## Effective hole mass, mean nearest-neighbour distance, minimum direct gap and effective electron mass for a set of crystals that contain selenium

The following table collects the calculated effective hole mass, mean nearest-neighbour distance, minimum direct gap and effective electron mass of 7 crystals that contain selenium. The calculations were carried out in VASP 6.6.1 at the PBE+D3(BJ) level. It should be kept in mind that these calculations say nothing about whether all of the crystals can be made. Several of them exist only on paper.

```
crystal,hole mass (mₑ),mean nearest-neighbour distance (Å),minimum direct gap (eV),electron mass (mₑ)
LiSe2ClO2 (Imm2),1.1,1.8394,0.829,1.56
Al4TeSe2S (P3),0.5,2.4305,1.196,0.49
Mg8Se3S5 (P3m1),0.8,2.4602,2.732,0.24
SbSeS (C2/m),0.4,2.4604,0.906,0.25
Ga7InSe7S (P3m1),0.2,2.4745,0.766,0.12
MgCd3Se2S2 (Amm2),0.3,2.5253,1.188,0.13
ScInSe3 (P3m1),0.4,2.6038,0.981,0.18
```

A larger mean nearest-neighbour distance goes, as a rule, with a smaller effective electron mass. The tendency does not hold for ScInSe3 and Ga7InSe7S. With a mean nearest-neighbour distance of 2.6038 Å, ScInSe3 exceeds Ga7InSe7S (2.4745 Å), but the effective electron mass of ScInSe3, 0.18 mₑ, is larger than that of Ga7InSe7S, 0.12 mₑ. The largest mean nearest-neighbour distance in the table belongs to ScInSe3, with 2.6038 Å, and the smallest to LiSe2ClO2, with 1.8394 Å.